Calculations were carried out with GPAW at the PBE0@PBE level for 9 crystals that contain phosphorus. The band gaps obtained are listed below. All structures had been relaxed previously, using PBE. The mean atomic mass was determined from the formula of each crystal, not from the calculations.

<table>
<tr><th>crystal</th><th>structure</th><th>band gap (eV)</th><th>mean atomic mass (u)</th></tr>
<tr><td>AlPO4</td><td>P2_1</td><td>8.046</td><td>20.3</td></tr>
<tr><td>BP</td><td>zinc blende</td><td>2.620</td><td>20.9</td></tr>
<tr><td>InP3O9</td><td>Cc</td><td>7.066</td><td>27.1</td></tr>
<tr><td>AlGaBP3</td><td>C222_1</td><td>2.522</td><td>33.4</td></tr>
<tr><td>Al3GaP4</td><td>P-43m</td><td>2.965</td><td>34.3</td></tr>
<tr><td>AlGa3P4</td><td>Amm2</td><td>2.947</td><td>45.0</td></tr>
<tr><td>Al2GaInP4</td><td>P-4m2</td><td>2.939</td><td>45.3</td></tr>
<tr><td>Ga3InP4</td><td>P-43m</td><td>2.453</td><td>56.0</td></tr>
<tr><td>AlIn2As2P</td><td>Cm</td><td>1.729</td><td>72.9</td></tr>
</table>

Of all entries, AlPO4 has the largest band gap and AlIn2As2P the smallest, with 8.046 eV and 1.729 eV respectively. The band gap and the mean atomic mass are found to change in opposite directions in most cases. Al3GaP4 goes against this: its band gap is larger than that of BP (2.965 eV against 2.620 eV), yet its mean atomic mass is higher (34.3 u against 20.9 u).